**Data brief on crystals that contain aluminium: isotopically pure lattice thermal conductivity at 300 K, heat capacity at 300 K and Debye temperature**

For 6 crystals that contain aluminium, I give the isotopically pure lattice thermal conductivity at 300 K, heat capacity at 300 K and Debye temperature below. These are calculated values, obtained with PBEsol as implemented in VASP 6.6.1. The mean atomic mass is not a calculated result. It follows directly from the formula.

| crystal | mean atomic mass (u) | lattice thermal conductivity at 300 K, single isotopes (W/(m K)) | isobaric heat capacity at 300 K (J/(K·mol of atoms)) | elastic Debye temperature (K) |
|---|---|---|---|---|
| Al3InAs4 (P-43m) | 62 | 24.0 | 23 | 331.2 |
| Al2GaAs3 (I-4m2) | 58 | 36.0 | 23 | 361.7 |
| Al3P2N (Cmc2_1) | 26 | 45.7 | 19 | 603.8 |
| Al2InN3 (P3m1) | 35 | 79.9 | 17 | 607.8 |
| Al2GaN3 (I-4m2) | 28 | 122.4 | 16 | 776.2 |
| ScAlGaN3 (P3m1) | 31 | 10.1 | 19 | 807.2 |

Of all entries, ScAlGaN3 shows the highest Debye temperature, 807.2 K. At the other end is Al3InAs4, with 331.2 K. On the whole, a higher heat capacity at 300 K mostly comes with a lower Debye temperature here. Compare ScAlGaN3 with Al2InN3: ScAlGaN3 has the higher heat capacity at 300 K (19 J/(K·mol of atoms) versus 17 J/(K·mol of atoms)), but a Debye temperature (807.2 K) that is higher than that of Al2InN3 (607.8 K).